Listed here are 10 crystals of space group P4/mmm that contain nitrogen with their minimum optical phonon frequency, longitudinal speed of sound, bulk modulus and Poisson's ratio. All values were calculated with PET-OMat-S in UPET 0.3.1.

```
crystal	min. optical phonon at Γ (cm⁻¹)	longitudinal speed of sound (km/s)	bulk modulus (GPa)	Poisson's ratio
ZrHfCN	182	6.8	237.7	0.216
ScInN2	153	7.2	177.1	0.240
ScAl2GaN4	128	9.4	213.9	0.206
Ti3NbN4	122	8.7	274.4	0.281
ZrTi2NbN4	116	8.3	262.3	0.273
Zr3HfN4	115	6.9	240.2	0.271
Mn6PtIrN2	72	4.0	89.6	0.229
TaWCN	-151	5.7	325.8	0.336
TiNb2N3	-184	7.6	274.7	0.335
NbMoCN	-256	7.4	301.6	0.326
```

Across the table, minimum optical phonon frequency and Poisson's ratio tend to move in opposite directions: where the minimum optical phonon frequency is higher, the Poisson's ratio is mostly lower. For Ti3NbN4 and Mn6PtIrN2, the tendency is reversed. Although Ti3NbN4 has the higher minimum optical phonon frequency (122 cm⁻¹ against 72 cm⁻¹), its Poisson's ratio of 0.281 is higher than that of Mn6PtIrN2, 0.229. Split by whether they contain zirconium, the crystals give mean values of minimum optical phonon frequency of 138 cm⁻¹ for the 3 that do and -17 cm⁻¹ for those that do not.

Frequencies printed as negative are imaginary. They indicate that the structure is not stable in the form listed here.